Calculations with rev-vdW-DF2, performed in Quantum ESPRESSO, provide the minimum direct gap and volume per atom of the 10 crystals of three elements shown below. The mean atomic mass is not a calculated result but follows directly from the chemical formula.

```
crystal,minimum direct gap (eV),mean atomic mass (u),volume per atom (Å³)
BaSnF4 (P4/nmm),3.613,55.34,17.5
SnPbF4 (C222_1),3.308,66.98,18.0
InB5N6 (P-62m),3.263,21.08,10.1
ZrHfS4 (P-3m1),1.474,66.33,22.4
WTeSe (P6_3mc),1.315,130.14,23.0
MoTeSe (P-3m1),1.237,100.84,23.0
WMoSe4 (Pmmn),1.132,99.28,20.6
Zr2Hf3S10 (C2/m),0.981,69.23,22.3
WMoO6 (Amm2),0.940,46.97,12.7
AuBiF4 (Cmmm),0.439,80.32,19.3
```

Across the table, the volume per atom is usually larger where the mean atomic mass is higher. Against this tendency, the volume per atom of AuBiF4 is smaller than that of ZrHfS4, 19.3 Å³ as opposed to 22.4 Å³, even though AuBiF4 has the higher mean atomic mass of the two (80.32 u as opposed to 66.33 u). A mean volume per atom of 22.2 Å³ is found for the 3 crystals that contain selenium, against 17.5 Å³ for all others in the table.